# Calculated formation energies of crystals of four elements

The following table summarises formation energies for 12 crystals of four elements. The values were computed in VASP at the PBEsol level. The column of mean atomic mass is derived from the chemical formula alone.

| crystal | structure | formation energy (eV/atom) | mean atomic mass (u) |
|---|---|---|---|
| Ba2CaTa3O9 | P4/mmm | -2.95 | 66.77 |
| HfV2MoO8 | P2 | -2.54 | 42.03 |
| Ti2FeRuO6 | R3 | -2.21 | 34.86 |
| ZrTi5CrN7 | I4mm | -1.72 | 34.33 |
| Ba2LaAg3O7 | Pmmm | -1.63 | 65.32 |
| NiPdIrSi6 | Imm2 | -0.46 | 58.43 |
| AlB2AsP2 | Imm2 | -0.16 | 30.91 |
| TaNbCo8Mo2 | P3m1 | -0.13 | 78.10 |
| AlIn2BP4 | Cm | -0.10 | 48.92 |
| V12CdHgGe2 | Fm-3 | -0.05 | 66.85 |
| CaLuB6C6 | R3m | -0.04 | 25.14 |
| Nb3GeSnC3 | Pmm2 | 0.45 | 63.26 |

Of the crystals listed, Nb3GeSnC3 has the highest formation energy, at 0.45 eV/atom, and Ba2CaTa3O9 the lowest, at -2.95 eV/atom. For the crystals listed, the mean atomic mass shows no clear dependence on the formation energy. The 4 crystals that contain oxygen have a mean formation energy of -2.33 eV/atom, the others one of -0.28 eV/atom.